This table holds calculated values of the basal-plane Drude plasma energy, c-axis product of resistivity and mean free path and density of states near the Fermi level for 9 crystals of space group R-3m, obtained with PBEsol in VASP 6.6.1.

```
crystal  basal-plane Drude plasma energy (eV)  c-axis product of resistivity and mean free path (×10⁻¹⁶ Ω m²)  DOS within 0.2 eV of the Fermi level (states/eV per atom)
TaMo3                                   7.059                                                           7.630                                                        0.4
W3Mo2                                   7.899                                                           7.374                                                        0.5
Pd                                      6.577                                                           7.433                                                        2.2
Sc2GeSe                                 3.066                                                          40.816                                                        0.2
CoIr                                    8.074                                                           4.353                                                        1.4
La2CCl                                  4.238                                                          62.615                                                        0.4
Hf2AlC                                  4.822                                                          62.916                                                        0.3
NbW4                                    7.163                                                           8.394                                                        0.4
Ti3Ni                                   4.525                                                          17.116                                                        1.3
```

Pd has the highest density of states near the Fermi level in the table, 2.2 states/eV per atom, and Sc2GeSe has the lowest, 0.2 states/eV per atom. Where the density of states near the Fermi level is higher, the c-axis product of resistivity and mean free path is mostly smaller. An exception is Ti3Ni: its density of states near the Fermi level of 1.3 states/eV per atom is higher than that of TaMo3 (0.4 states/eV per atom), while its c-axis product of resistivity and mean free path of 17.116 ×10⁻¹⁶ Ω m² is larger than that of TaMo3 (7.630 ×10⁻¹⁶ Ω m²).